For 15 crystals that contain gallium I ran LDA (VWN) calculations in FLEUR. The table gives the resulting band gaps. I relaxed all crystal structures with PBEsol before these calculations. The mean atomic mass column comes straight from the formula.

| crystal | band gap (eV) | mean atomic mass (u) |
|---|---|---|
| Al2GaInN4 (P-42m) | 1.9 | 37 |
| Al2GaP3 (P3m1) | 1.4 | 36 |
| GaAlP2 (P3m1) | 1.4 | 40 |
| AlGa2InP4 (Pm) | 1.2 | 51 |
| Al3GaAs2P2 (Pm) | 1.1 | 45 |
| GaAlN2 (P4/mmm) | 0.9 | 31 |
| AlGaIn2N4 (P-42m) | 0.8 | 48 |
| Y2ScGaN4 (R3m) | 0.5 | 44 |
| Sc2GaN3 (I4/mmm) | 0.3 | 34 |
| GaW3N (Pm-3m) | 0.0 | 127 |
| GaIn3Sb2As2 (P3m1) | 0.0 | 101 |
| Ga2CS (P6_3/mmc) | 0.0 | 46 |
| GaInSbP (P3m1) | 0.0 | 84 |
| MnGaSe2Br (P2/m) | 0.0 | 73 |
| ScHfGaAu (F-43m) | 0.0 | 123 |

Crystals that contain aluminium (7 of them) show a mean band gap of 1.2 eV. The others show 0.1 eV. A larger band gap tends to go with a lower mean atomic mass, though not in every case. Compare AlGa2InP4 and Sc2GaN3. The band gap of AlGa2InP4 is larger (1.2 eV against 0.3 eV), but its mean atomic mass, 51 u, is higher than that of Sc2GaN3, 34 u.